Below you'll find the densities of states near the Fermi level of 13 crystals that contain oxygen. Everything was calculated in VASP at the r2SCAN+rVV10 level. The geometries come from an earlier relaxation with r2SCAN. The mean atomic mass follows directly from the chemical formula, so no calculation was needed for it.

```
crystal    structure  mean atomic mass (u)  DOS within 0.2 eV of the Fermi level (states/eV per atom)
Na4SrCO        P-6m2                  29.7                                                      0.265
CrMoO6        P4/mmm                  30.5                                                      0.455
Mg2Cu3O5        Imm2                  31.9                                                      0.755
AgNO3           R-3c                  34.0                                                      1.043
Cu2SnO4        I-42m                  44.3                                                      0.321
Sr2LaZrO6      Fm-3m                  50.1                                                      0.684
KRu2BiO6      P4/mmm                  54.6                                                      0.441
AgPbBO4          I-4                  55.7                                                      0.274
SrNb2PbO6      I-42m                  57.7                                                      0.334
CdO        rock salt                  64.2                                                      0.061
La2SnPbO6     P4/mmm                  70.0                                                      0.718
NbSnPb2O6       I4/m                  72.2                                                      0.568
AuO             C2/c                 106.5                                                      0.192
```

There's no obvious trend connecting density of states near the Fermi level with mean atomic mass in these data. The range of density of states near the Fermi level runs from 0.061 states/eV per atom for CdO up to 1.043 states/eV per atom for AgNO3.

The calculations say nothing about whether each of these crystals can be made, and some of them exist only on paper.